The table below lists 7 crystals of space group Immm that contain aluminium with their lattice parameter a, Drude plasma energy and product of resistivity and mean free path, all calculated with PBEsol in the unnamed code.

```
crystal   a (Å)  Drude plasma energy (eV)  resistivity × mean free path (×10⁻¹⁶ Ω m²)
Zr2AlSi2  3.847                      4.18                                        15.8
Sc2AlSi2  3.911                      4.22                                        14.3
Hf2AlSi2  3.828                      4.37                                        15.4
Lu2AlSi2  3.980                      4.37                                        15.0
Nb3Al     3.485                      4.57                                         9.3
AlMo3     3.147                      4.84                                         9.9
AlRu3     2.893                      5.18                                         7.6
```

There is a tendency for the Drude plasma energy to be lower where the lattice parameter a is larger. Lu2AlSi2 has a larger lattice parameter a than Zr2AlSi2 (3.980 Å vs. 3.847 Å), yet the Drude plasma energy of Lu2AlSi2 is higher: 4.37 eV vs. 4.18 eV. Of all entries, Lu2AlSi2 has the largest lattice parameter a (3.980 Å), while the lattice parameter a of AlRu3 is smallest (2.893 Å).